Listed below are the lattice parameter a, density of states near the Fermi level and band gap of 7 crystals with the cubic perovskite structure, as calculated with TPSS in VASP 6.6.1. Of the listed quantities, only the mean atomic mass is not a calculated result, since the formula fixes it.

| crystal | a (Å) | mean atomic mass (u) | DOS within 0.2 eV of the Fermi level (states/eV per atom) | band gap (eV) |
|---|---|---|---|---|
| RbHgBr3 | 5.642 | 105 | 0.1 | 0.0 |
| TiPbS3 | 4.749 | 70 | 0.3 | 0.0 |
| SrRuO3 | 3.964 | 47 | 0.3 | 0.0 |
| YTiO3 | 3.875 | 37 | 0.4 | 0.0 |
| NbPbO3 | 4.068 | 70 | 0.4 | 0.0 |
| TiPbSe3 | 4.985 | 98 | 0.5 | 0.0 |
| CrPbO3 | 3.845 | 61 | 0.6 | 0.0 |

At the top end of the lattice parameter a range stands RbHgBr3 with 5.642 Å. The bottom end is CrPbO3 with 3.845 Å. As a tendency, lattice parameter a and mean atomic mass rise together. Entries with a larger lattice parameter a generally show a higher mean atomic mass. Against this tendency, SrRuO3 has a larger lattice parameter a than CrPbO3 (3.964 Å against 3.845 Å) but a lower mean atomic mass (47 u against 61 u).